# Calculated density and volume per atom of crystals of space group I4/mmm

The density and volume per atom listed here for 10 crystals of space group I4/mmm are calculated values (r2SCAN, the unnamed code). The mean atomic mass is taken from the formula, not computed.

| crystal | density (g/cm³) | volume per atom (Å³) | mean atomic mass (u) |
|---|---|---|---|
| Ba2MoO4 | 6.65 | 15.495 | 62 |
| Ti2Pb3O7 | 8.63 | 13.301 | 69 |
| Ba3Sn2Te7 | 5.59 | 38.166 | 129 |
| Ni3Sn | 9.74 | 12.563 | 74 |
| LiHf2 | 9.64 | 20.886 | 121 |
| Ca | 1.54 | 43.151 | 40 |
| Sr2VO4 | 5.27 | 13.060 | 41 |
| Sr2ZnCu2S2O2 | 5.44 | 15.723 | 52 |
| ZnBi2 | 9.61 | 27.850 | 161 |
| Li3Bi | 5.07 | 18.811 | 57 |

The highest density belongs to Ni3Sn, at 9.74 g/cm³, and the lowest density to Ca, at 1.54 g/cm³. Crystals with a higher density tend to have a higher mean atomic mass.

The tendency fails for Ti2Pb3O7 compared with Ba3Sn2Te7. Its density is higher (8.63 g/cm³ against 5.59 g/cm³), but its mean atomic mass is lower (69 u against 129 u). The lower density of Ba3Sn2Te7 despite its heavier atoms comes from the room they occupy: 38.166 Å³ per atom, against 13.301 Å³ for Ti2Pb3O7. Ni3Sn is another exception: its density is higher than that of ZnBi2 (9.74 g/cm³ against 9.61 g/cm³), yet its mean atomic mass, 74 u, is lower than the 161 u of ZnBi2. Although Ni3Sn and ZnBi2 almost match in density, at 9.74 g/cm³ and 9.61 g/cm³, their mean atomic masses differ clearly, at 74 u and 161 u.